A table of work function and surface energy for films with (100) faces that contain molybdenum

This table covers 13 films with (100) faces that contain molybdenum. For each, it gives the work function and surface energy, calculated with PBEsol in Quantum ESPRESSO 7.5.

```
crystal,crystal structure,film,work function (eV),surface energy (J/m²)
MoP2(100),C2/m,7.4 Å,4.7,1.752
ZrIr2MoSi2(100),Pmn2_1,7.6 Å,4.6,2.890
W2MoSi6(100),Fmmm,4.5 Å,4.6,2.482
WMoN2(100),Imm2,5.7 Å,4.5,2.149
WMo3C4(100),Imm2,4.3 Å,4.4,3.893
W2Mo3(100),C2/m,12.8 Å,4.2,3.416
WMoN(100),I-4m2,8.5 Å,4.1,2.279
Ta2WMo2(100),C2/m,13.0 Å,4.1,3.264
TaMo2(100),Fmmm,6.3 Å,4.0,3.684
TiMoN(100),I-4m2,6.3 Å,3.9,2.136
TiMo5(100),P2/m,8.2 Å,3.9,3.534
Hf2Mo2CN(100),Cmmm,10.4 Å,3.8,2.358
Ti2Mo3(100),C2/m,19.0 Å,3.5,2.491
```

For work function, MoP2(100) stands at the top with 4.7 eV. Ti2Mo3(100) stands at the bottom with 3.5 eV. Here, knowing the surface energy says little about the work function. The 3 crystals that contain titanium have a mean work function of 3.8 eV. The others have a mean of 4.3 eV.